We calculated the lattice parameters c of 6 crystals of space group I-4m2 that contain iodine with PBE+D3(BJ) in VASP 6.6.1 and give the results in the table. The column for mean atomic mass is taken from the formula alone.

```
crystal	c (Å)	mean atomic mass (u)
Ti2AlPd3I2	22.78	86.97
AlGa2Pd3I2	23.21	92.44
Y2AlPd3I2	25.20	97.23
AlIn2Pd3I2	23.96	103.71
Cd2HgI3Br3	25.41	116.20
AlPd3Bi2I2	27.86	127.25
```

On the whole, the lattice parameter c rises with the mean atomic mass: where the mean atomic mass is higher, the lattice parameter c tends to be larger too. One case against the tendency: AlIn2Pd3I2 has a mean atomic mass of 103.71 u and Y2AlPd3I2 one of 97.23 u, but the lattice parameter c of AlIn2Pd3I2 (23.96 Å) is smaller than that of Y2AlPd3I2 (25.20 Å). The largest lattice parameter c in the set belongs to AlPd3Bi2I2 at 27.86 Å, the smallest to Ti2AlPd3I2 at 22.78 Å.